With VASP, the maximum atomic spin moment, substitution energy and distance to the site's neighbours were computed at the PBEsol level for 8 indium-doped crystals, which are collected in the following table.

| crystal | crystal structure | defect | max. spin moment of an atom (μB) | substitution energy (eV) | mean distance to neighbours (Å) |
|---|---|---|---|---|---|
| AlFe3 | Fm-3m | In-doped, cell of 32 atoms | 2.370 | 1.711 | 2.542 |
| NaSnN | P6_3mc | In-doped, cell of 24 atoms | 0.171 | 0.954 | 2.182 |
| ZnCdSn2O6 | R3 | In-doped, cell of 40 atoms | 0.072 | 2.220 | 2.180 |
| Li2Cr3TeO8 | R-3m | In-doped, cell of 28 atoms | 2.668 | 1.416 | 2.170 |
| Si3Ge3N8 | R-3m | In-doped, cell of 28 atoms | 0.098 | 6.086 | 2.124 |
| MgTiO3 | R3c | In-doped, cell of 40 atoms | 0.111 | 6.981 | 2.080 |
| Na2CdSiO4 | C222_1 | In-doped, cell of 32 atoms | 0.125 | 7.529 | 2.042 |
| TiO2 | I4_1/amd | In-doped, +2.4% biaxial strain in the (001) plane, cell of 24 atoms | 0.066 | 7.348 | 2.020 |

Among the listed crystals, the distance to the site's neighbours of In-doped AlFe3 is largest and that of In-doped TiO2 is smallest, with 2.542 Å and 2.020 Å respectively. Crystals with a larger distance to the site's neighbours tend to have a lower substitution energy. Against this tendency, the substitution energy of In-doped AlFe3 (1.711 eV) is higher than that of In-doped NaSnN (0.954 eV), even though the distance to the site's neighbours of In-doped AlFe3 (2.542 Å) is larger than that of In-doped NaSnN (2.182 Å). Averaged over the 5 crystals that contain oxygen, the distance to the site's neighbours is 2.098 Å. For the other crystals the average is 2.283 Å.

Defects are modelled as neutral. The atoms added or removed are exchanged with the pure elements in the energies given.